## Crystals of space group Cm and their minimum direct gap, density and effective electron mass

Listed here are 9 crystals of space group Cm together with their minimum direct gap, density and effective electron mass. The calculations used rev-vdW-DF2 as implemented in VASP.

```
crystal,minimum direct gap (eV),density (g/cm³),electron mass (mₑ)
AlB4N5,2.720,2.5,0.882
In5BiS9,1.492,5.1,0.443
In2SeS,1.223,5.6,0.251
GePb7O8,1.170,9.2,0.424
Mo2Te3S,0.951,7.1,0.758
Ge4TeSeS2,0.907,4.9,0.227
As4Te3S3,0.528,5.3,0.161
Si3C5,0.323,2.6,0.304
In6TeSe2S3,0.316,5.0,0.075
```

In this table, density and minimum direct gap show no clear relation.